The density of states near the Fermi level and maximum atomic spin moment of point defects in crystals that contain iron

Here I collect 9 point defects in crystals that contain iron together with their density of states near the Fermi level and maximum atomic spin moment. All values come from my own PBEsol calculations in FLEUR. I should add that the structures themselves were relaxed earlier with r2SCAN, not with the method used for these values.

| crystal | crystal structure | defect | DOS within 0.4 eV of the Fermi level (states/eV per atom) | max. spin moment of an atom (μB) |
|---|---|---|---|---|
| Fe3Ge | P6_3/mmc | 16.7% Ni | 0.829 | 2.3 |
| FeCo2Ge | Heusler | 25% Ni | 0.883 | 2.8 |
| Fe3Ni5Pt4 | Pmmm | 25% Zn | 0.928 | 3.1 |
| FeNi3 | Cu3Au type | Ge-doped, cell of 32 atoms | 0.949 | 2.9 |
| GaFe3 | P6_3/mmc | far pair of Ni dopants, cell of 24 atoms | 0.776 | 2.3 |
| Fe | bcc | far pair of Zn dopants, cell of 16 atoms | 0.805 | 2.4 |
| MnFeCo3Ni3 | P4mm | 16.7% Pd | 1.216 | 2.9 |
| HfFe2 | cubic Laves | 25% Ta | 0.916 | 1.9 |
| Fe11Si5 | Pm-3m | 20% Sb | 0.923 | 2.7 |

I find the highest density of states near the Fermi level for MnFeCo3Ni3 with 16.7% Pd, at 1.216 states/eV per atom, and the lowest for GaFe3 (far pair of Ni dopants), at 0.776 states/eV per atom. As a rough rule, the higher the density of states near the Fermi level, the larger the maximum atomic spin moment, with some exceptions. Compare HfFe2 with 25% Ta and Fe (far pair of Zn dopants). The density of states near the Fermi level is 0.916 states/eV per atom for HfFe2 with 25% Ta and 0.805 states/eV per atom for Fe (far pair of Zn dopants), the maximum atomic spin moment 1.9 μB and 2.4 μB. Here the crystal with the higher density of states near the Fermi level has the smaller maximum atomic spin moment, contrary to the trend. Among the 3 crystals that contain nickel, the density of states near the Fermi level averages 1.031 states/eV per atom. Among the others it averages 0.855 states/eV per atom.